## Volume per atom and density of crystals that contain cobalt from calculation

Using LAMMPS with EAM, we calculated the volume per atom and density of 14 crystals that contain cobalt, and the results are collected in the table. Unlike the other columns, the mean atomic mass comes directly from the formula, not from calculation.

| crystal | structure | volume per atom (Å³) | density (g/cm³) | mean atomic mass (u) |
|---|---|---|---|---|
| Ta8Co3Ni | P422 | 15.7 | 14.9 | 140 |
| FeCoPt | Imm2 | 12.1 | 14.2 | 103 |
| CoNiPdPt | Cmmm | 12.9 | 13.5 | 105 |
| FeCoNiPt | Imm2 | 11.8 | 13.0 | 92 |
| Co3W | Cu3Au type | 12.3 | 12.2 | 90 |
| FeCo3Ni3Pt | Pmm2 | 11.3 | 11.0 | 75 |
| Fe2Co2Ni3Pt | I4mm | 11.4 | 11.0 | 75 |
| Co3Pd2 | P-3m1 | 12.8 | 10.1 | 78 |
| CoAg | P4mm | 14.2 | 9.7 | 83 |
| CoNi2Cu4 | Imm2 | 11.4 | 8.9 | 62 |
| Co3NiCu | Imm2 | 11.2 | 8.8 | 60 |
| FeCoNi2 | P4/mmm | 11.1 | 8.6 | 58 |
| Fe2CoNi | P-6m2 | 11.3 | 8.4 | 57 |
| Ti2Co3Ag | R-3m | 14.5 | 7.3 | 63 |

As a rule, though not always, the entries with a larger volume per atom also show a higher mean atomic mass. Ti2Co3Ag and FeCoNiPt run against this tendency: Ti2Co3Ag has the larger volume per atom of the two (14.5 Å³ against 11.8 Å³), yet its mean atomic mass is lower (63 u against 92 u).

Also against the trend: CoAg has a larger volume per atom than FeCoPt (14.2 Å³ vs. 12.1 Å³) but a lower mean atomic mass (83 u vs. 103 u). Values of volume per atom range from 11.1 Å³ for FeCoNi2 up to 15.7 Å³ for Ta8Co3Ni.

Not all of these crystals need be makeable, and calculations of this kind do not decide that. Some exist only on paper.